For 10 crystals that contain selenium I calculated the formation energy, bulk modulus and isotopically pure lattice thermal conductivity at 300 K with PET-OMat-S+D3(BJ), running the calculations in UPET 0.3.1. The table lists the results.

```
crystal,formation energy (eV/atom),bulk modulus (GPa),"lattice thermal conductivity at 300 K, single isotopes (W/(m K))"
Zn2TeSe (I-42d),-0.5113,54.70,10.4
OsSe2 (Pnnm),-0.2247,159.10,33.6
Zn2HgSe2S (Imm2),-0.5169,60.12,2.3
Zn2BeSe2S (Imm2),-0.7516,72.70,15.2
InSe (R3m),-0.4901,28.07,6.8
FeSe2 (Pnnm),-0.4570,139.01,39.9
Mg3PbSe4 (P-43m),-0.9444,41.92,0.8
BaSe3 (Cmcm),-0.9813,21.47,0.6
RuSe2 (Pnnm),-0.4454,143.54,40.5
Zn2HgTe2Se (I-4m2),-0.3392,48.86,1.4
```

Crystals with a higher bulk modulus mostly have a higher isotopically pure lattice thermal conductivity at 300 K as well. Compare Zn2HgTe2Se with InSe. With 48.86 GPa against 28.07 GPa, Zn2HgTe2Se has a higher bulk modulus, yet its isotopically pure lattice thermal conductivity at 300 K of 1.4 W/(m K) is lower than the 6.8 W/(m K) of InSe.